## Computed formation energy and mean nearest-neighbour distance of selected crystals that contain aluminium

This table collects calculated formation energy and mean nearest-neighbour distance for 12 crystals that contain aluminium. The calculations were carried out in CP2K with optB88-vdW.

| crystal | structure | formation energy (eV/atom) | mean nearest-neighbour distance (Å) |
|---|---|---|---|
| Sc2Al3GaN6 | Cm | -1.46 | 2.0722 |
| Al4TeSeS2 | P3m1 | -0.88 | 2.4606 |
| AlGa4N5 | I-4m2 | -0.79 | 1.9529 |
| Ti3AlC | Pm-3m | -0.65 | 2.2635 |
| Y6AlGaC2 | Fm-3m | -0.55 | 2.6326 |
| Y3AlC | Pm-3m | -0.53 | 2.6401 |
| Al6GaSbAs6 | R3m | -0.53 | 2.4954 |
| GaAlAs2 | I-42d | -0.48 | 2.4864 |
| Al3Ga2InAs6 | P3m1 | -0.44 | 2.5063 |
| Al3GaIn2As6 | Cm | -0.42 | 2.5123 |
| CaAl2 | cubic Laves | -0.41 | 2.9958 |
| Al3GaIn2Sb6 | Cm | -0.20 | 2.7258 |

Of the crystals in the table, CaAl2 has the largest mean nearest-neighbour distance (2.9958 Å) and AlGa4N5 has the smallest mean nearest-neighbour distance (1.9529 Å). There is a general tendency for the formation energy to be higher where the mean nearest-neighbour distance is larger. Y6AlGaC2 goes against this. Its mean nearest-neighbour distance is larger than that of GaAlAs2 (2.6326 Å against 2.4864 Å), yet its formation energy is lower (-0.55 eV/atom against -0.48 eV/atom).